Films that contain ruthenium: work function, mean nearest-neighbour distance and surface energy

What we had here were 7 films that contain ruthenium, and for each of them we calculated the work function, mean nearest-neighbour distance and surface energy with PBEsol, using GPAW 26.7.0.

| crystal | crystal structure | film | work function (eV) | mean nearest-neighbour distance (Å) | surface energy (J/m²) |
|---|---|---|---|---|---|
| LaRu2P2(101) | I4/mmm | 3.8 Å | 4.46 | 2.42 | 1.8 |
| Al4RuOs(110) | C2/m | 11.8 Å | 4.38 | 2.55 | 2.5 |
| NiRuGe2(001) | P2_1 | 4.7 Å | 4.79 | 2.42 | 1.3 |
| Al2NiRu(110) | P4/mmm | 10.5 Å | 4.88 | 2.49 | 2.2 |
| TiRu(110) | CsCl type | 4.3 Å | 4.46 | 2.50 | 2.6 |
| RuMo(11-20) | WC type | 8.2 Å | 4.24 | 2.57 | 2.9 |
| RuAsP(100) | Pmn2_1 | 5.8 Å | 4.71 | 2.30 | 1.8 |

For surface energy, the range ran from 1.3 J/m² for NiRuGe2(001) up to 2.9 J/m² for RuMo(11-20). As a tendency rather than a strict rule, the crystals with the larger mean nearest-neighbour distances also had the higher surface energies. NiRuGe2(001) and RuAsP(100) were among the cases that broke the trend. With 2.42 Å, NiRuGe2(001) had a mean nearest-neighbour distance that was larger than the 2.30 Å of RuAsP(100), and still its surface energy of 1.3 J/m² was lower than the 1.8 J/m² of RuAsP(100).